### Calculated maximum atomic spin moment and maximum gap near the Fermi level of point defects in crystals that contain aluminium

This section reports calculated maximum atomic spin moment and maximum gap near the Fermi level for 11 point defects in crystals that contain aluminium. All values were obtained with r2SCAN as implemented in GPAW 26.7.0.

```json
[
  {"crystal": "AlInAs2", "crystal structure": "Cm", "defect": "Ti-doped, cell of 24 atoms", "max. spin moment of an atom (μB)": 0.74, "max. gap near the Fermi level (eV)": 0.7},
  {"crystal": "LuAl3O6", "crystal structure": "R3", "defect": "Lu vacancy, cell of 39 atoms", "max. spin moment of an atom (μB)": 0.42, "max. gap near the Fermi level (eV)": 5.1},
  {"crystal": "LuAl2BiO6", "crystal structure": "R3", "defect": "Ge-doped, cell of 40 atoms", "max. spin moment of an atom (μB)": 0.24, "max. gap near the Fermi level (eV)": 1.9},
  {"crystal": "AlGaAg2S4", "crystal structure": "I-4", "defect": "Ga vacancy, cell of 31 atoms", "max. spin moment of an atom (μB)": 0.22, "max. gap near the Fermi level (eV)": 1.8},
  {"crystal": "Al3InN4", "crystal structure": "Pm", "defect": "6.25% C", "max. spin moment of an atom (μB)": 0.20, "max. gap near the Fermi level (eV)": 1.3},
  {"crystal": "Li3AlH6", "crystal structure": "R-3", "defect": "Ge-doped, cell of 40 atoms", "max. spin moment of an atom (μB)": 0.19, "max. gap near the Fermi level (eV)": 2.1},
  {"crystal": "AlN", "crystal structure": "rock salt", "defect": "Ge-doped, cell of 54 atoms", "max. spin moment of an atom (μB)": 0.16, "max. gap near the Fermi level (eV)": 2.9},
  {"crystal": "AlAgSiO4", "crystal structure": "I-4", "defect": "B-doped, cell of 35 atoms", "max. spin moment of an atom (μB)": 0.14, "max. gap near the Fermi level (eV)": 2.6},
  {"crystal": "Al4InN5", "crystal structure": "R-3m", "defect": "N interstitial, cell of 41 atoms", "max. spin moment of an atom (μB)": 0.13, "max. gap near the Fermi level (eV)": 2.5},
  {"crystal": "Al5InAs5P", "crystal structure": "Cm", "defect": "As vacancy (site 5 of 5), cell of 35 atoms", "max. spin moment of an atom (μB)": 0.09, "max. gap near the Fermi level (eV)": 0.5},
  {"crystal": "AlF3", "crystal structure": "ReO3 type", "defect": "F vacancy, cell of 31 atoms", "max. spin moment of an atom (μB)": 0.09, "max. gap near the Fermi level (eV)": 5.2}
]
```

For the crystals listed, the maximum atomic spin moment gives no reliable indication of the maximum gap near the Fermi level.